Maximum shift of a host atom and outward shift of the neighbours of point defects in crystals that contain tungsten

We calculated the maximum shift of a host atom and outward shift of the neighbours of 15 point defects in crystals that contain tungsten with PET-OMAD-S, using UPET. The results are given in the table.

```
crystal   crystal structure                                                     defect  max. shift of a host atom (Å)  mean outward shift of neighbours (Å)
WMoN2                  P3m1                  W vacancy (site 1 of 2), cell of 31 atoms                          0.198                                 0.039
RuW                 WC type                         W-on-Ru antisite, cell of 36 atoms                          0.042                                 0.023
WN                 P6_3/mmc                  W vacancy (site 1 of 2), cell of 31 atoms                          0.201                                 0.022
Nb2WCN2                P3m1                          N-on-C antisite, cell of 24 atoms                          0.018                                 0.005
Ti3WSi8                Amm2           W-on-Ti antisite (site 2 of 2), cell of 36 atoms                          0.145                                 0.002
W3Si5Ge                Fmm2  Si vacancy (next to 1 Ge, 4 Si and 5 W), cell of 26 atoms                          0.146                                 0.000
CrWSi4                 C2/m                               Cr vacancy, cell of 35 atoms                          0.042                                -0.019
Ta3WMo3                 R3m                 Ta vacancy (site 1 of 3), cell of 27 atoms                          0.111                                -0.024
ReWO6                P4/mmm                         Re-on-W antisite, cell of 32 atoms                          0.029                                -0.026
W4Si7Ge                Amm2                 Si vacancy (site 5 of 5), cell of 23 atoms                          0.159                                -0.027
WMoC                  I-4m2                                W vacancy, cell of 29 atoms                          0.114                                -0.057
TaWMoP3                P3m1                               Mo vacancy, cell of 23 atoms                          0.062                                -0.057
TiW2B6                 R-3m                                W vacancy, cell of 35 atoms                          0.095                                -0.060
TiWBSe                P-6m2                               Ti vacancy, cell of 31 atoms                          0.106                                -0.072
ZnCdW2O8                 P2                  O vacancy (site 1 of 4), cell of 23 atoms                          0.964                                -0.248
```

Of all entries, the W vacancy in WMoN2 has the largest outward shift of the neighbours (0.039 Å). The O vacancy in ZnCdW2O8 has the smallest (-0.248 Å). In this set, the maximum shift of a host atom does not follow the outward shift of the neighbours in any clear way. Crystals that contain nitrogen (3 of them) have a mean outward shift of the neighbours of 0.022 Å, compared with -0.047 Å for the others.